Listed below are 8 crystals of space group Imm2 that contain tellurium together with their volume per atom, lattice parameter b, lattice parameter c and minimum direct gap, as calculated in VASP 6.6.1 at the rev-vdW-DF2 level.

| crystal | volume per atom (Å³) | b (Å) | c (Å) | minimum direct gap (eV) |
|---|---|---|---|---|
| Mo2TeSe3 | 21.747 | 26.73 | 5.8101 | 0.935 |
| WTeSe | 23.307 | 27.72 | 5.9034 | 1.033 |
| WMoTe3S | 23.623 | 27.66 | 5.9550 | 0.408 |
| Mo2Te3S | 23.725 | 28.00 | 5.9198 | 0.729 |
| Mo2Te3Se | 24.242 | 27.88 | 6.0064 | 0.900 |
| W2Te3Se | 24.360 | 28.01 | 6.0066 | 0.913 |
| WMo3Te8 | 25.375 | 28.14 | 6.1227 | 0.926 |
| W3MoTe8 | 25.433 | 28.19 | 6.1229 | 0.954 |

For the lattice parameter c, the extremes are W3MoTe8 (6.1229 Å) and Mo2TeSe3 (5.8101 Å), the former being the largest and the latter the smallest. As a general trend, a crystal with a larger volume per atom tends to have a larger lattice parameter c too. One case running against this is Mo2Te3S, whose volume per atom (23.725 Å³) exceeds that of WMoTe3S (23.623 Å³) while its lattice parameter c (5.9198 Å) is smaller than that of WMoTe3S (5.9550 Å). Of the crystals in the table, 5 contain tungsten. Their lattice parameter c averages 6.0221 Å, against 5.9121 Å for the others.